## Films with (11-20) faces compared by minimum direct gap and mean nearest-neighbour distance

We calculate the minimum direct gap and mean nearest-neighbour distance of 13 films with (11-20) faces. We use PBEsol and run the calculations in GPAW 26.7.0. The table below shows the results.

```
crystal          crystal structure                   film  minimum direct gap (eV)  mean nearest-neighbour distance (Å)
CaBe2As2(11-20)              P-3m1                  5.8 Å                      1.1                                2.364
InAuSe2(11-20)                 R3m                  6.5 Å                      0.4                                2.523
RbKCl2(11-20)                 R-3m                  9.0 Å                      4.4                                3.065
AlInSbP(11-20)                 R3m                  6.4 Å                      0.4                                2.468
GeSnTeSe(11-20)                R3m                  8.3 Å                      0.7                                2.679
Ga2InAs3(11-20)               P3m1                  8.2 Å                      1.1                                2.479
AlGa4As5(11-20)                R3m                  4.0 Å                      1.8                                2.409
AgInTe2(11-20)                P3m1                  6.8 Å                      0.8                                2.716
SnPbSeS(11-20)                 R3m                  8.4 Å                      1.0                                2.692
Y4SeC2S(11-20)                   –  7 Å, S at the surface                      0.9                                2.401
Ga2SbAs(11-20)                 R3m                  4.2 Å                      1.5                                2.470
CdSe(11-20)               wurtzite                  6.4 Å                      1.8                                2.581
Al3AsP2(11-20)                P3m1                  7.8 Å                      1.4                                2.356
```

Al3AsP2(11-20) shows the smallest mean nearest-neighbour distance, 2.356 Å. RbKCl2(11-20) shows the largest, 3.065 Å. Compare the mean nearest-neighbour distance with the minimum direct gap. No clear trend links them in this set.